All entries in the table below, the effective hole mass, minimum direct gap and formation energy of 17 crystals of three elements, are results of calculations with HSE06 performed in VASP.

| crystal | structure | hole mass (mₑ) | minimum direct gap (eV) | formation energy (eV/atom) |
|---|---|---|---|---|
| Ag2SiTe3 | Cmc2_1 | 0.526 | 1.4 | -0.1673 |
| GaAgTe2 | I-42d | 0.211 | 1.2 | -0.4031 |
| Al2SbAs | P3m1 | 0.254 | 1.0 | -0.4148 |
| CsNa2Sb | Heusler | 0.252 | 1.3 | -0.4317 |
| CsZnSb | P-6m2 | 0.153 | 1.1 | -0.4708 |
| CsZnAs | P-6m2 | 0.201 | 1.1 | -0.5162 |
| Be4Te3Se | P-4m2 | 0.303 | 2.6 | -0.5788 |
| ZnBeS2 | Pmc2_1 | 0.581 | 4.5 | -1.0303 |
| TiIrSb | half-Heusler | 0.521 | 2.6 | -1.0617 |
| Mg6Se5S | C2/m | 0.390 | 2.9 | -1.4257 |
| GaCuO2 | R-3m | 2.314 | 3.8 | -1.4577 |
| Sc6AsN5 | P31m | 0.812 | 2.8 | -1.7283 |
| Ca2PbO4 | I4/mmm | 0.604 | 3.4 | -1.9394 |
| Ba3Se2S | Immm | 0.526 | 3.1 | -2.2948 |
| SiGeO4 | P2_1 | 3.495 | 5.9 | -2.3583 |
| SrSiO3 | cubic perovskite | 0.859 | 5.5 | -2.8571 |
| Ca2ZrO4 | I4/mmm | 1.333 | 5.0 | -3.1980 |

The effective hole mass is largest for SiGeO4 (3.495 mₑ) and smallest for CsZnSb (0.153 mₑ). As a rule, crystals with a larger effective hole mass also tend to have a larger minimum direct gap, though the tendency is not strict. One exception is Ag2SiTe3: its effective hole mass of 0.526 mₑ is larger than that of Mg6Se5S (0.390 mₑ), but its minimum direct gap, 1.4 eV, is smaller than the 2.9 eV of Mg6Se5S. If we separate out the 5 crystals that contain oxygen, their mean effective hole mass comes to 1.721 mₑ, while the rest average 0.394 mₑ.